## Formation energy and basal-plane lattice thermal conductivity at 300 K of crystals that contain indium

This table gives calculated values of the formation energy and basal-plane lattice thermal conductivity at 300 K for 14 crystals that contain indium. All calculations were carried out with PET-OMAD-S in UPET.

```
crystal,formation energy (eV/atom),basal-plane lattice thermal conductivity at 300 K (W/(m K))
AlIn4Sb5 (R3m),-0.07,10
InAlSb2 (P-4m2),-0.09,14
AlGa3InSb5 (R3m),-0.10,13
In2SbAs (I-42d),-0.13,10
In2AsP (P-4m2),-0.20,38
In2AsP (I-42d),-0.20,32
AlGa2In2As5 (R3m),-0.26,15
AlIn2P3 (I-4m2),-0.31,32
Ga2InP3 (I-4m2),-0.32,47
ScIn3N4 (P3m1),-0.45,65
InAlN2 (R-3m),-0.49,11
Al2Ga3InN6 (P-4m2),-0.77,76
Sc2AlIn2N5 (R-3m),-0.97,8
Sc3GaInN5 (R3m),-1.23,8
```

The 4 crystals that contain antimony have a mean basal-plane lattice thermal conductivity at 300 K of 12 W/(m K), compared with 33 W/(m K) for the others. Knowing the formation energy of a crystal in this table tells us little about its basal-plane lattice thermal conductivity at 300 K.